# Calculated maximum gap near the Fermi level and maximum atomic spin moment of point defects in crystals that contain lead

The table collects r2SCAN results from VASP for the maximum gap near the Fermi level and maximum atomic spin moment of 10 point defects in crystals that contain lead.

```
crystal      crystal structure                                      defect  max. gap near the Fermi level (eV)  max. spin moment of an atom (μB)
PbO                          –                               25% Al, sheet                                2.25                               0.1
PbTiO3                    P4mm                   P-doped, cell of 40 atoms                                2.01                               0.2
SnPbF4                  C222_1                  Sb-doped, cell of 24 atoms                                2.31                               0.3
PbSb2S3O3                   Cm                  Sn-doped, cell of 27 atoms                                1.36                               0.3
BaHf2PbO6                 Pmm2                                     4.17% N                                2.50                               0.5
HfTiPb2O6                 I4mm                  Cu-doped, cell of 40 atoms                                1.46                               0.6
KNaLi6Pb2O8                 P1  Pb vacancy (site 1 of 2), cell of 35 atoms                                0.86                               0.7
CaMo2PbO8                  I-4  Mo vacancy (site 2 of 2), cell of 23 atoms                                1.32                               0.7
TaFePb2O6                Fm-3m         Fe-on-Ta antisite, cell of 40 atoms                                0.25                               4.2
PbTe                 rock salt                  Mn-doped, cell of 32 atoms                                1.04                               4.5
```

The maximum gap near the Fermi level ranges from 0.25 eV for the Fe-on-Ta antisite in TaFePb2O6 to 2.50 eV for BaHf2PbO6 with 4.17% N. Crystals with a larger maximum atomic spin moment tend to have a smaller maximum gap near the Fermi level, although the trend is not strict. The tendency does not hold for BaHf2PbO6 with 4.17% N and P-doped PbTiO3. With a maximum atomic spin moment of 0.5 μB, BaHf2PbO6 with 4.17% N exceeds P-doped PbTiO3 (0.2 μB) in this respect, but its maximum gap near the Fermi level of 2.50 eV is larger than that of P-doped PbTiO3, which is 2.01 eV.